For 10 point defects in crystals that contain zirconium, the table gives the density of states near the Fermi level and distance to the site's neighbours. These values come from calculations with PBE, carried out in VASP.

| crystal | crystal structure | defect | DOS within 0.4 eV of the Fermi level (states/eV per atom) | mean distance to neighbours (Å) |
|---|---|---|---|---|
| Zr2SnC | P6_3/mmc | 25% Sc | 0.37 | 2.31 |
| Zr3N2 | R-3c | 16.7% Sn | 0.39 | 2.70 |
| Zr2Ti3N5 | C2/m | Pb-doped, cell of 30 atoms | 0.39 | 2.42 |
| Zr4AlCdC2 | P-6m2 | Zn-doped, −0.75% biaxial strain in the (0001) plane, cell of 32 atoms | 0.59 | 3.17 |
| ZrHfCN | P4/mmm | Bi-doped, cell of 32 atoms | 0.22 | 2.45 |
| Zr4Co7Ge6 | Im-3m | 25% Hf | 0.53 | 2.80 |
| ZrFePdSi2 | I-4m2 | W-doped, cell of 25 atoms | 0.62 | 3.03 |
| Zr4MoC5 | R-3m | 20% Se | 0.46 | 2.82 |
| Zr2CS | P6_3/mmc | P-doped, cell of 32 atoms | 0.26 | 2.49 |
| Zr2Hf2WC5 | R-3m | 20% N | 0.26 | 2.32 |

The distance to the site's neighbours spans from 2.31 Å for Zr2SnC with 25% Sc up to 3.17 Å for Zn-doped Zr4AlCdC2. As a rule, though not a strict one, the crystals with a higher density of states near the Fermi level are also those with a larger distance to the site's neighbours. One exception is Zr2SnC with 25% Sc compared with Bi-doped ZrHfCN. Although the density of states near the Fermi level of Zr2SnC with 25% Sc is higher, at 0.37 states/eV per atom against 0.22 states/eV per atom, its distance to the site's neighbours of 2.31 Å is smaller than the 2.45 Å of Bi-doped ZrHfCN.